For 7 point defects in crystals that contain aluminium, we calculated the gap between filled and empty levels and defect formation energy with r2SCAN+D3(BJ)-ATM, using the unnamed plane-wave code, and collect the results in the following table.

\begin{tabular}{lrrrr}
\hline
crystal & crystal structure & defect & gap between filled and empty levels (eV) & defect formation energy (eV) \\
\hline
Al3Ga2InN6 & Pm & Ga interstitial, cell of 25 atoms & 0.000 & 8.343 \\
Al2In2AsP3 & Amm2 & As-on-Al antisite (next to 4 P), cell of 32 atoms & 0.504 & 2.959 \\
Sc2AlInO6 & R3 & Al vacancy, cell of 39 atoms & 0.399 & 13.345 \\
GaAlN2 & Cm & Ga interstitial, cell of 49 atoms & 0.771 & 9.497 \\
AlInO3 & R3c & Al vacancy, cell of 39 atoms & 0.031 & 13.258 \\
ScZnAlO4 & R3m & O vacancy (next to 1 Al and 3 Zn), −3\% biaxial strain in the (0001) plane, cell of 27 atoms & 3.086 & 4.301 \\
Al2InP3 & P3m1 & P-on-In antisite, −2.4\% biaxial strain in the (0001) plane, cell of 24 atoms & 0.000 & 1.830 \\
\hline
\end{tabular}

Among the crystals in the table, the Al vacancy in Sc2AlInO6 has the highest defect formation energy (13.345 eV) and the P-on-In antisite in Al2InP3 has the lowest defect formation energy (1.830 eV). We find no clear connection between the gap between filled and empty levels and the defect formation energy for these crystals. The 3 crystals that contain oxygen have a mean defect formation energy of 10.301 eV, compared with 5.657 eV for the remaining crystals. Each defect is neutral, and its energy is computed for atoms exchanged with the pure elements.